Below are the mean nearest-neighbour distance and maximum atomic spin moment of 16 crystals that contain oxygen. None of these values is measured: each was calculated with PBEsol, using VASP.

| crystal | mean nearest-neighbour distance (Å) | max. spin moment of an atom (μB) |
|---|---|---|
| Cs2CoO2 (I4/mmm) | 2.247 | 2.26 |
| CrAsO4 (Cmcm) | 1.752 | 2.77 |
| NdH3C3O6 (R3m) | 1.286 | 2.82 |
| Li2CuO2 (Immm) | 1.933 | 0.53 |
| NiPtO2 (R-3m) | 1.940 | 0.81 |
| Ni2P2O7 (P2_1/c) | 1.623 | 1.62 |
| NaSr3IrO6 (R-3c) | 2.169 | 1.06 |
| Ti3WO8 (C222) | 1.939 | 0.33 |
| YFeO3 (R-3c) | 1.985 | 2.40 |
| Eu3SO2 (P-3m1) | 2.568 | 6.56 |
| Cd2Co3O5 (I-4m2) | 1.997 | 2.42 |
| MgCu4O5 (P6_3mc) | 1.925 | 0.09 |
| Hf2NbVO8 (Cmm2) | 1.997 | 1.68 |
| BaCaVO4 (I4mm) | 2.099 | 0.74 |
| MnHO2 (Pmn2_1) | 1.379 | 3.66 |
| Gd2AlGaO6 (Cm) | 1.944 | 6.78 |

No clear trend links the maximum atomic spin moment to the mean nearest-neighbour distance in these results. The largest maximum atomic spin moment here is that of Gd2AlGaO6, 6.78 μB, and the smallest is found for MgCu4O5, 0.09 μB.